### Crystals of space group R3m: formation energy, lattice parameter b and lattice parameter c

For each of 8 crystals of space group R3m, the table shows the formation energy, lattice parameter b and lattice parameter c. These figures were computed with r2SCAN, using VASP.

```
crystal       formation energy (eV/atom)   b (Å)    c (Å)
Cd3Hg2Te3Se2                     -0.4536  4.5332  18.6367
Sn2Pb3Te4Se                      -0.4411  4.5230  18.6515
Zn4CdTe4Se                       -0.5840  4.3204  17.8931
Si3Ge4Sn3                         0.1154  4.1523  17.1800
AlGa4As5                         -0.4922  4.0091  16.5244
Ga5SbAsP3                        -0.3950  3.9813  16.4546
In5P3N2                          -0.0900  3.9143  16.3298
Si3GeSn2C4                        0.4253  3.4243  14.4292
```

At one end of the lattice parameter b column stands Cd3Hg2Te3Se2 with 4.5332 Å. At the other end stands Si3GeSn2C4 with 3.4243 Å. In most pairs of crystals, the one with the larger lattice parameter c also has the larger lattice parameter b. Sn2Pb3Te4Se and Cd3Hg2Te3Se2 go against this. Although Sn2Pb3Te4Se has the larger lattice parameter c of the two (18.6515 Å and 18.6367 Å), its lattice parameter b of 4.5230 Å is smaller than the 4.5332 Å of Cd3Hg2Te3Se2. Of the crystals listed, 3 contain selenium. Their mean lattice parameter b is 4.4589 Å, while the remaining crystals average 3.8963 Å.